**The transverse speed of sound and shear modulus of crystals that contain mercury**

We look at the transverse speed of sound and shear modulus of 14 crystals that contain mercury. The numbers are calculated, not measured. The method is PBEsol, and the program is Quantum ESPRESSO. The mean atomic mass follows from the formula, not from the calculations.

<table>
<tr><th>crystal</th><th>structure</th><th>transverse speed of sound (km/s)</th><th>mean atomic mass (u)</th><th>shear modulus (GPa)</th></tr>
<tr><td>ZrHg3</td><td>Cu3Au type</td><td>1.5</td><td>173.2</td><td>33</td></tr>
<tr><td>Cd2HgF6</td><td>P-3m1</td><td>1.9</td><td>59.9</td><td>26</td></tr>
<tr><td>Cu2HgSiSe4</td><td>I-42m</td><td>2.0</td><td>84.0</td><td>25</td></tr>
<tr><td>Zn2HgSe2S</td><td>Imm2</td><td>1.9</td><td>86.9</td><td>23</td></tr>
<tr><td>Ca3CdHg2</td><td>P-3m1</td><td>1.9</td><td>105.6</td><td>23</td></tr>
<tr><td>HgPb3F8</td><td>Pm-3m</td><td>1.6</td><td>81.2</td><td>22</td></tr>
<tr><td>ZnHgSe2</td><td>P-4m2</td><td>1.7</td><td>106.0</td><td>20</td></tr>
<tr><td>HgZnTe2</td><td>R3m</td><td>1.6</td><td>130.3</td><td>17</td></tr>
<tr><td>ZnCd2HgSe4</td><td>P-4m2</td><td>1.6</td><td>100.8</td><td>17</td></tr>
<tr><td>Mg2Hg2SeS3</td><td>Fmm2</td><td>1.7</td><td>78.1</td><td>16</td></tr>
<tr><td>ZnHg3Te4</td><td>P-43m</td><td>1.4</td><td>147.2</td><td>15</td></tr>
<tr><td>MgHgSe2</td><td>R3m</td><td>1.6</td><td>95.7</td><td>14</td></tr>
<tr><td>HgCdTe2</td><td>P3m1</td><td>1.4</td><td>142.1</td><td>13</td></tr>
<tr><td>BaHgO2</td><td>R-3m</td><td>1.3</td><td>92.5</td><td>12</td></tr>
</table>

Of all crystals in the table, ZrHg3 has the highest shear modulus, at 33 GPa. The lowest shear modulus belongs to BaHgO2, at 12 GPa. Crystals with a higher shear modulus mostly have a higher transverse speed of sound as well. This is a tendency, not a strict rule. Compare ZrHg3 with ZnHgSe2. The shear modulus of ZrHg3 is higher, 33 GPa against 20 GPa. But the transverse speed of sound of ZrHg3 is lower, 1.5 km/s against 1.7 km/s. The mean shear modulus is 15 GPa for the 3 crystals that contain tellurium. It is 21 GPa for the others.